Outward shift of the neighbours, maximum shift of a host atom and defect formation energy for a set of silicon vacancies in crystals that contain tin

We start with a table of 11 silicon vacancies in crystals that contain tin. Its columns show the outward shift of the neighbours, maximum shift of a host atom and defect formation energy, each calculated with UPET at the PET-OMat-S level.

| crystal | crystal structure | defect | mean outward shift of neighbours (Å) | max. shift of a host atom (Å) | defect formation energy (eV) |
|---|---|---|---|---|---|
| Si7Sn | P-43m | Si vacancy (next to 3 Si and 1 Sn), cell of 31 atoms | −0.369 | 1.2 | 2.3 |
| Si11Sn | P-4m2 | Si vacancy (site 5 of 6), cell of 23 atoms | −0.121 | 1.1 | 3.2 |
| Si5Ge4Sn3 | P3m1 | Si vacancy (site 1 of 5), cell of 35 atoms | −0.135 | 0.4 | 2.7 |
| Si5SnC6 | P3m1 | Si vacancy (site 2 of 5), cell of 47 atoms | 0.226 | 0.2 | 6.6 |
| Si5Ge6Sn | Cm | Si vacancy (site 2 of 5), cell of 35 atoms | −0.201 | 0.2 | 2.6 |
| Si3Ge3Sn2 | Cm | Si vacancy (site 1 of 3), cell of 31 atoms | −0.399 | 0.6 | 1.4 |
| Si14GeSn | Amm2 | Si vacancy (site 1 of 7), cell of 31 atoms | −0.330 | 1.1 | 2.5 |
| Si6Ge7Sn | R3 | Si vacancy (site 1 of 2), cell of 27 atoms | −0.253 | 0.5 | 2.4 |
| Si2Ge3SnN8 | Pm | Si vacancy (site 1 of 2), cell of 27 atoms | 0.069 | 0.3 | 10.9 |
| Si5Sn | P31m | Si vacancy (site 5 of 5), cell of 35 atoms | −0.132 | 0.3 | 3.5 |
| Si10GeSn | Cm | Si vacancy (site 1 of 10), cell of 35 atoms | −0.287 | 0.5 | 2.5 |

As a rule, crystals with a higher defect formation energy also have a larger outward shift of the neighbours, though there are exceptions. Not every pair follows this. The outward shift of the neighbours of the Si vacancy in Si14GeSn (−0.330 Å) is smaller than that of the Si vacancy in Si6Ge7Sn (−0.253 Å), even though the Si vacancy in Si14GeSn has a higher defect formation energy, 2.5 eV against 2.4 eV. The largest outward shift of the neighbours in this table is that of the Si vacancy in Si5SnC6, 0.226 Å, while the smallest is that of the Si vacancy in Si3Ge3Sn2, −0.399 Å.

The defects are neutral, and their energies are for atoms exchanged with the pure elements.